With PET-OMat-S in UPET, the outward shift of the neighbours and maximum shift of a host atom were calculated for 11 point defects in crystals that contain zirconium, and the table collects the results.

| crystal | crystal structure | defect | mean outward shift of neighbours (Å) | max. shift of a host atom (Å) |
|---|---|---|---|---|
| ZrTiO4 | Pmma | Ti vacancy, cell of 47 atoms | 0.28 | 0.48 |
| Zr3N4 | Fd-3m | Zr vacancy (6-fold site), cell of 27 atoms | 0.23 | 0.24 |
| ZrHfAl4C5 | R3m | Hf-on-Al antisite (site 1 of 4), cell of 33 atoms | 0.07 | 0.18 |
| ZrTiN | Pmn2_1 | Ti vacancy, cell of 23 atoms | 0.10 | 0.18 |
| Zr2VN3 | P-3m1 | V vacancy, cell of 23 atoms | 0.09 | 0.09 |
| Ba2ZrTiO6 | Fm-3m | O vacancy (site 2 of 3), cell of 29 atoms | 0.08 | 0.08 |
| Zr3AlN | Cmcm | Al-on-Zr antisite (15-fold site), cell of 30 atoms | -0.01 | 0.08 |
| Zr3W2Si3 | P6_3/mcm | Zr-on-W antisite, cell of 32 atoms | 0.05 | 0.07 |
| ZrW2 | cubic Laves | Zr vacancy, cell of 23 atoms | 0.00 | 0.03 |
| Zr3CN | R-3 | C-on-N antisite, cell of 30 atoms | 0.02 | 0.02 |
| Zr2CN | P4/mmm | C-on-N antisite, cell of 32 atoms | -0.01 | 0.01 |

Among the crystals, 3 contain titanium. Their mean outward shift of the neighbours is 0.15 Å, that of the others 0.06 Å. The maximum shift of a host atom and the outward shift of the neighbours tend to increase together across the table. The tendency does not hold for the Al-on-Zr antisite in Zr3AlN and the C-on-N antisite in Zr3CN: the maximum shift of a host atom of the Al-on-Zr antisite in Zr3AlN is larger (0.08 Å against 0.02 Å), but its outward shift of the neighbours, -0.01 Å, is smaller than that of the C-on-N antisite in Zr3CN, 0.02 Å.